### Crystals of space group R3m that contain oxygen: calculated volume per atom, band gap and density

Below are 15 crystals of space group R3m that contain oxygen. Their volume per atom, band gap and density come from PBE calculations carried out in VASP 6.6.1.

| crystal | volume per atom (Å³) | band gap (eV) | density (g/cm³) |
|---|---|---|---|
| MgSn7O8 | 20.363 | 0.265 | 5.0 |
| Mg5Zn3O8 | 9.873 | 1.837 | 4.7 |
| MgScGaO4 | 11.604 | 3.103 | 4.1 |
| Zr3Hf2Pb5O15 | 14.874 | 3.074 | 8.5 |
| MgTiO3 | 12.065 | 2.269 | 3.3 |
| MgZn3O4 | 12.338 | 1.029 | 4.8 |
| Sc2ZnO4 | 12.611 | 2.797 | 4.1 |
| SnPbO3 | 14.416 | 0.820 | 8.6 |
| Li2MnCo3O8 | 9.386 | 0.000 | 4.7 |
| Li2V3MnO8 | 10.255 | 0.290 | 4.0 |
| ScBiO3 | 15.138 | 2.837 | 6.6 |
| CaZrHfPbO6 | 14.539 | 3.585 | 7.0 |
| Zn3Cu2O5 | 12.126 | 0.000 | 5.5 |
| Zn3Hg2O5 | 14.455 | 0.000 | 7.8 |
| Zn4SnO5 | 13.502 | 0.000 | 5.7 |

Crystals with a higher density mostly have a larger volume per atom as well. SnPbO3 and MgSn7O8 go against this tendency: SnPbO3 has the higher density (8.6 g/cm³ against 5.0 g/cm³), yet its volume per atom, 14.416 Å³, is smaller than that of MgSn7O8, 20.363 Å³.

Mean atomic mass in u, divided by volume per atom in Å³ and multiplied by 1.6605, gives the density in g/cm³. Of all entries, SnPbO3 has the highest density (8.6 g/cm³) and MgTiO3 has the lowest (3.3 g/cm³). A mean density of 8.0 g/cm³ holds for the 3 crystals that contain lead, against 5.0 g/cm³ for the rest. Calculations with PBE tend to give band gaps below experiment.